Calculated estimated Vickers hardness, volume per atom and elastic constant C11 of crystals of space group I-4m2

We calculate the estimated Vickers hardness, volume per atom and elastic constant C11 of 13 crystals of space group I-4m2 with GFN1-xTB in tblite 0.8.0, and the table below gives the results.

| crystal | estimated Vickers hardness (GPa) | volume per atom (Å³) | C11 (GPa) |
|---|---|---|---|
| Al2GaAs2P | 4.84 | 22.2 | 115.96 |
| B3PN2 | 34.92 | 7.8 | 621.37 |
| Al3As2P | 4.73 | 21.5 | 117.96 |
| AlGa4SbAs4 | 3.96 | 24.5 | 97.57 |
| Ge4C | 6.62 | 19.2 | 163.18 |
| AlGa2As2P | 4.73 | 22.7 | 111.45 |
| Al2GaAs3 | 4.29 | 22.4 | 107.24 |
| Si4GeC5 | 19.89 | 11.5 | 396.50 |
| AlIn2AsP2 | 3.44 | 24.8 | 103.99 |
| Ga3As2P | 4.81 | 23.5 | 108.46 |
| AlGa2P3 | 5.72 | 22.1 | 126.56 |
| Al2In3P5 | 4.23 | 24.4 | 113.24 |
| Al5AsP4 | 5.46 | 21.5 | 125.16 |

Of all entries, B3PN2 shows the highest elastic constant C11 (621.37 GPa) and AlGa4SbAs4 the lowest elastic constant C11 (97.57 GPa). The volume per atom tends to fall as the elastic constant C11 rises: where the elastic constant C11 is higher, the volume per atom is mostly smaller. Al2In3P5 and Al2GaAs3 go against this tendency. The elastic constant C11 of Al2In3P5 is higher (113.24 GPa against 107.24 GPa), yet its volume per atom is larger (24.4 Å³ against 22.4 Å³). The mean elastic constant C11 comes to 113.24 GPa for the 9 crystals that contain aluminium and to 322.38 GPa for the others.